**Table of density of states near the Fermi level and work function for films with (010) faces that contain germanium**

We ran LDA calculations in VASP 6.6.1 for 6 films with (010) faces that contain germanium, and the table gives their density of states near the Fermi level and work function. The geometries were taken from an earlier relaxation with r2SCAN.

| crystal | crystal structure | film | DOS within 0.2 eV of the Fermi level (states/eV per atom) | work function (eV) |
|---|---|---|---|---|
| TiGe2(010) | Fddd | 10.7 Å | 0.54 | 4.818 |
| Cu2GeSe3(010) | Imm2 | 5.8 Å | 0.25 | 5.110 |
| TiNiGe2(010) | Pmn2_1 | 11.5 Å | 0.59 | 4.254 |
| CoNiSiGe(010) | Pmc2_1 | 17.5 Å | 0.35 | 4.641 |
| TiSiGe(010) | Fdd2 | 4.3 Å | 0.81 | 4.446 |
| CoPtSiGe(010) | Pmc2_1 | 12.1 Å | 0.37 | 4.966 |

The work function and the density of states near the Fermi level tend to move in opposite directions: a larger work function usually comes with a lower density of states near the Fermi level. The tendency does not hold for TiGe2(010) and CoNiSiGe(010). The work function of TiGe2(010) is larger, at 4.818 eV against 4.641 eV, but its density of states near the Fermi level is higher: 0.54 states/eV per atom against 0.35 states/eV per atom. A mean work function of 4.506 eV holds for the 3 crystals that contain titanium, compared with 4.906 eV for the others. For the work function, the two ends of the table are TiNiGe2(010) at 4.254 eV and Cu2GeSe3(010) at 5.110 eV.